For this report, 11 point defects in crystals that contain tantalum were studied. Their defect formation energy, maximum shift of a host atom and maximum gap near the Fermi level, as calculated with r2SCAN in VASP, are shown in the table.

| crystal | crystal structure | defect | defect formation energy (eV) | max. shift of a host atom (Å) | max. gap near the Fermi level (eV) |
|---|---|---|---|---|---|
| LaTaO4 | P2_1/c | O vacancy (site 1 of 4), cell of 23 atoms | 6.53 | 0.1 | 3.17 |
| NaLiTa2O6 | R3 | He interstitial, cell of 41 atoms | 1.06 | 0.1 | 4.98 |
| YScTa2O8 | P2 | Li interstitial, cell of 25 atoms | 0.78 | 0.1 | 4.62 |
| LuScTa2O8 | P2 | Ta vacancy (site 1 of 2), cell of 23 atoms | 16.83 | 0.8 | 2.92 |
| Ta3NbO10 | Pm | O vacancy (site 8 of 10), cell of 27 atoms | 6.28 | 1.2 | 2.56 |
| TaCu3Se4 | P-43m | Cu vacancy, cell of 31 atoms | 1.07 | 0.0 | 1.77 |
| TaRuSb | half-Heusler | Sb-on-Ru antisite, cell of 24 atoms | 8.25 | 0.2 | 0.37 |
| Ta2O5 | Pbam | H interstitial, cell of 29 atoms | 1.27 | 0.4 | 3.47 |
| LuTaO4 | P2/c | O interstitial, cell of 25 atoms | 1.45 | 0.5 | 4.33 |
| K2TaNbO6 | Fm-3m | Nb vacancy, cell of 39 atoms | 18.76 | 0.1 | 1.34 |
| Li2TaNbO6 | R3 | Li-on-Ta antisite, cell of 40 atoms | 13.01 | 0.2 | 2.03 |

When the crystals are compared, those with a larger maximum gap near the Fermi level usually show a lower defect formation energy, though there may be exceptions. The O vacancy in LaTaO4 and the Cu vacancy in TaCu3Se4 go against this tendency. The O vacancy in LaTaO4 has the larger maximum gap near the Fermi level of the two (3.17 eV against 1.77 eV), but its defect formation energy (6.53 eV) is higher than that of the Cu vacancy in TaCu3Se4 (1.07 eV). The He interstitial in NaLiTa2O6 has the largest maximum gap near the Fermi level in the table (4.98 eV), while the smallest maximum gap near the Fermi level belongs to the Sb-on-Ru antisite in TaRuSb (0.37 eV). The defects are neutral, and their energies are given for atoms exchanged with the pure elements.